### Table of mean nearest-neighbour distance and density for crystals of space group I4/mmm

We calculated the mean nearest-neighbour distance and density of 14 crystals of space group I4/mmm with PET-OMat-S, using UPET 0.3.1, and collected the results in this table. The mean atomic mass is taken from the formula rather than from the calculations.

| crystal | mean atomic mass (u) | mean nearest-neighbour distance (Å) | density (g/cm³) |
|---|---|---|---|
| CaN2 | 22.70 | 1.61 | 2.898 |
| Ca2GeO4 | 30.97 | 2.00 | 4.253 |
| LiTi2 | 34.22 | 2.77 | 3.141 |
| TmNi2B2C | 53.32 | 1.85 | 8.311 |
| MoN | 54.98 | 2.08 | 7.935 |
| Fe | 55.84 | 2.47 | 8.210 |
| La2CoO4 | 57.25 | 2.15 | 6.952 |
| Fe4Co3Ni | 57.36 | 2.45 | 8.305 |
| Sr2As | 83.39 | 3.20 | 4.123 |
| CuRh2 | 89.79 | 2.65 | 11.076 |
| Zn3Bi | 101.28 | 3.07 | 8.035 |
| Nb2W2Mo | 129.89 | 2.77 | 12.797 |
| CdPb3Te4 | 155.55 | 3.18 | 7.620 |
| Pt | 195.08 | 2.73 | 20.549 |

At 3.20 Å, the mean nearest-neighbour distance of Sr2As is the largest mean nearest-neighbour distance here. The smallest mean nearest-neighbour distance is that of CaN2, at 1.61 Å. There is a general tendency here: the mean atomic mass is mostly higher where the mean nearest-neighbour distance is larger.

Sr2As and Pt go against the trend. With 3.20 Å against 2.73 Å, Sr2As has the larger mean nearest-neighbour distance, yet its mean atomic mass of 83.39 u is lower than the 195.08 u of Pt. The same happens with LiTi2 and Fe4Co3Ni: LiTi2 has the larger mean nearest-neighbour distance, 2.77 Å versus 2.45 Å, while its mean atomic mass is lower, 34.22 u versus 57.36 u. Compare Sr2As and CdPb3Te4: almost the same mean nearest-neighbour distance, at 3.20 Å and 3.18 Å, but a mean atomic mass of 83.39 u against 155.55 u.